Table of Poisson's ratio and density of states near the Fermi level for crystals that contain bismuth

Calculations with PBEsol, performed in GPAW 26.7.0, provide the Poisson's ratio and density of states near the Fermi level of the 6 crystals that contain bismuth shown below.

```
crystal                Poisson's ratio  DOS within 0.2 eV of the Fermi level (states/eV per atom)
PtBi (CsCl type)                 0.420                                                        0.4
MgAgBi (half-Heusler)            0.360                                                        0.2
SnBi (rock salt)                 0.306                                                        0.6
GaBi (zinc blende)               0.285                                                        0.1
HfCoBi (half-Heusler)            0.275                                                        0.9
LiMgBi (half-Heusler)            0.229                                                        0.3
```

Knowing the density of states near the Fermi level of a crystal in this table gives little indication of its Poisson's ratio. At 0.9 states/eV per atom, HfCoBi has the highest density of states near the Fermi level in the table, and GaBi, at 0.1 states/eV per atom, has the lowest.